We list below the mean nearest-neighbour distance, formation energy and Fermi velocity of 8 crystals of space group Pmm2 that contain tin. None of these numbers is measured: all come from PBEsol calculations run in GPAW 26.7.0.

\begin{tabular}{lrrr}
\hline
crystal & mean nearest-neighbour distance (Å) & formation energy (eV/atom) & mean Fermi velocity (×10⁵ m/s) \\
\hline
GaGe2Sn & 2.76 & 0.121 & 10.69 \\
CuAgSn2 & 2.74 & 0.129 & 9.27 \\
Ge2SnAs & 2.76 & 0.134 & 9.61 \\
ZrGeSnC & 2.28 & 0.309 & 4.58 \\
Si2SnC & 2.10 & 0.436 & 8.42 \\
NbSiSnC & 2.13 & 0.478 & 3.42 \\
ZrMoSnC & 2.24 & 0.690 & 3.02 \\
GeSnPbC & 2.35 & 0.803 & 6.52 \\
\hline
\end{tabular}

If we compare two crystals, the one with the higher Fermi velocity will in most cases also have the larger mean nearest-neighbour distance. Si2SnC and ZrGeSnC go against the tendency. Although the Fermi velocity of Si2SnC is higher (8.42 ×10⁵ m/s versus 4.58 ×10⁵ m/s), its mean nearest-neighbour distance is smaller than that of ZrGeSnC (2.10 Å versus 2.28 Å).